## Computed net spin moments per atom for crystals of two elements

For 8 crystals of two elements, we calculate the net spin moments per atom with LDA, running the calculations in FLEUR MaX-R8.1, and collect the results in the table below. The mean atomic mass does not come from the calculations. It follows directly from the chemical formula.

| crystal | structure | mean atomic mass (u) | net moment per atom (μB) |
|---|---|---|---|
| FePt3 | Cu3Au type | 160.27 | 1.00 |
| CeTe | CsCl type | 133.86 | 0.56 |
| MnTe2 | Pa-3 | 103.38 | 0.35 |
| Cr2Te3 | R-3 | 97.36 | 0.01 |
| LaCo5 | Cccm | 72.26 | 0.91 |
| MnSe2 | Pa-3 | 70.96 | 0.34 |
| Fe2Co | Cmmm | 56.87 | 2.16 |
| MnS2 | Pa-3 | 39.69 | 0.33 |

The mean atomic mass and the net spin moment per atom show no clear relation in this table. The net spin moment per atom climbs steadily down the group, as the series MnS2 0.33 μB, MnSe2 0.34 μB, MnTe2 0.35 μB shows. Between Cr2Te3, at 0.01 μB, and Fe2Co, at 2.16 μB, lie the net spin moments per atom of all the other crystals.